Calculations with LDA in SIESTA 5.4.2 provided the formation energy, density and mean nearest-neighbour distance of the 12 crystals that contain tellurium collected in the following table. Calculations of this kind do not establish whether all of these crystals can be synthesized, and some of them exist only as theoretical structures.

```
crystal       structure  formation energy (eV/atom)  density (g/cm³)  mean nearest-neighbour distance (Å)
Mg5TeSe2S2         Imm2                       -1.27             3.04                               2.5139
Al4TeSeS2          P3m1                       -0.70             3.26                               2.4364
Zn5TeSe4          I-4m2                       -0.49             5.68                               2.4332
Sc3SbTe6            R3m                       -0.94             5.92                               2.8691
ScSbTe3            P2/m                       -0.66             6.12                               2.8976
InSbTe3            P2/m                       -0.20             6.75                               2.9760
CdHgTeSe            R3m                       -0.28             7.04                               2.6773
Pb4Sb2Te2S5        R-3m                       -0.57             7.19                               2.9303
Ge2Bi4Te5Se3        R3m                       -0.24             7.50                               2.9493
Mo4Te7Se           P3m1                       -0.27             7.89                               2.6891
WMo2SnTe8          P3m1                       -0.08             8.25                               2.8248
PtMoTeSe3          P3m1                       -0.15             8.57                               2.5784
```

The formation energy and the density vary largely in the same direction: a higher formation energy usually coincides with a higher density. Zn5TeSe4 and ScSbTe3 do not follow the tendency. The formation energy is -0.49 eV/atom for Zn5TeSe4 and -0.66 eV/atom for ScSbTe3, so higher for Zn5TeSe4, while the density of Zn5TeSe4 (5.68 g/cm³) is lower than that of ScSbTe3 (6.12 g/cm³).